# Calculated band gap and ionisation energy for films with (001) faces that contain chlorine

The table lists band gap and ionisation energy for 13 films with (001) faces that contain chlorine. All values were calculated with r2SCAN in GPAW.

| crystal | crystal structure | film | band gap (eV) | ionisation energy (eV) |
|---|---|---|---|---|
| CaCl2(001) | Pnnm | 4.1 Å | 6.31 | 8.333 |
| CsClO4(001) | F-43m | 16.2 Å | 6.31 | 7.396 |
| NaCl(001) | rock salt | 5.6 Å | 5.93 | 7.126 |
| BaCl2(001) | Pnma | 18.7 Å | 5.68 | 6.914 |
| RbCl(001) | rock salt | 13.4 Å | 5.48 | 6.310 |
| CsAgCl2(001) | Cmcm | 11.1 Å | 3.28 | 5.684 |
| CdCl2(001) | Pnnm | 9.7 Å | 3.07 | 7.669 |
| LiAgCl2(001) | – | 11 Å, Li at the surface | 2.59 | 5.686 |
| NaAgCl2(001) | – | 11 Å, Na at the surface | 2.35 | 5.008 |
| AgCl(001) | rock salt | 5.4 Å | 1.88 | 6.027 |
| InCl(001) | Cmcm | 15.8 Å | 1.80 | 5.075 |
| Rb2CuBr2Cl2(001) | Cmce | 7.1 Å | 1.04 | 6.382 |
| CuAgCl2(001) | – | 11 Å, Cu at the surface | 0.82 | 5.353 |

CaCl2(001) has the highest ionisation energy in the table, 8.333 eV. NaAgCl2(001) has the lowest, 5.008 eV. Sorting by band gap brings out a trend. A larger band gap generally means a higher ionisation energy. CsAgCl2(001) and Rb2CuBr2Cl2(001) go against this. CsAgCl2(001) has the larger band gap (3.28 eV against 1.04 eV), yet its ionisation energy is lower: 5.684 eV against 6.382 eV. Mean ionisation energy: 5.552 eV for the 5 crystals that contain silver, 6.901 eV for the others.